Crystals that contain tin: mean nearest-neighbour distances

We calculate the mean nearest-neighbour distances of 17 crystals that contain tin. We use MS0 and run the calculations in VASP. The table below shows the results. The formula fixes the mean atomic mass. The calculations do not produce it.

```
crystal      structure  mean atomic mass (u)  mean nearest-neighbour distance (Å)
Co2Sn3Pb          Fmm2                   114                                 2.70
InAu2Sn          P-6m2                   157                                 2.79
Na2MgSnSe3S         Cm                    57                                 2.55
SnTe               R3m                   123                                 3.09
SiSnPb2P4          I-4                    86                                 2.45
SiSnPb2Sb4         I-4                   131                                 2.91
Si5Sn2C           Cmm2                    49                                 2.22
Na2ZnSnSe3S         Cm                    62                                 2.56
SiSnPb2As4         I-4                   108                                 2.54
Si5Sn2Pb          Cmm2                    73                                 2.49
NaBeAgSnSe4        I-4                    72                                 2.42
AuSn         NiAs type                   158                                 2.80
Si5GeSn2          Cmm2                    56                                 2.44
GeSnSeS            R3m                    76                                 2.70
SnS2             I-42d                    61                                 2.41
TiSnO4           I-4m2                    38                                 1.99
BeAg2SnSe4       I-42m                    82                                 2.40
```

The mean nearest-neighbour distance of SnTe is 3.09 Å. This is the largest value here. The smallest value belongs to TiSnO4, at 1.99 Å. As a rule, a higher mean atomic mass comes with a larger mean nearest-neighbour distance. The rule is a tendency, not a law. An exception is BeAg2SnSe4 against Na2MgSnSe3S. Its mean atomic mass is higher (82 u against 57 u), yet its mean nearest-neighbour distance is smaller (2.40 Å against 2.55 Å).